Overview of electron affinity and surface energy in films that contain silver

Here you will find 6 films that contain silver together with their electron affinity and surface energy. Every value comes from an r2SCAN calculation run in VASP 6.6.1.

```
crystal          crystal structure    film  electron affinity (eV)  surface energy (J/m²)
Cd2Ag3BiO6(010)               C2/m   5.1 Å                   4.738                   0.66
KAgBr2(10-10)                P-3m1   7.3 Å                   2.817                   0.15
CsAgCl2(001)                  Cmcm  11.1 Å                   2.400                   0.17
Ag2S3(100)                    Fdd2  15.0 Å                   4.308                   0.49
Ag4TeSe(010)                    Pc   4.3 Å                   3.671                   0.33
Ag2O(111)                    Pn-3m  10.9 Å                   4.521                   0.65
```

Looking at surface energy and electron affinity side by side, most crystals with a higher surface energy also show a larger electron affinity. The trend does not hold for CsAgCl2(001) and KAgBr2(10-10). CsAgCl2(001) has a higher surface energy than KAgBr2(10-10) (0.17 J/m² and 0.15 J/m²). Its electron affinity of 2.400 eV is still smaller than the 2.817 eV of KAgBr2(10-10). The highest surface energy in this set belongs to Cd2Ag3BiO6(010) (0.66 J/m²). The lowest belongs to KAgBr2(10-10) (0.15 J/m²).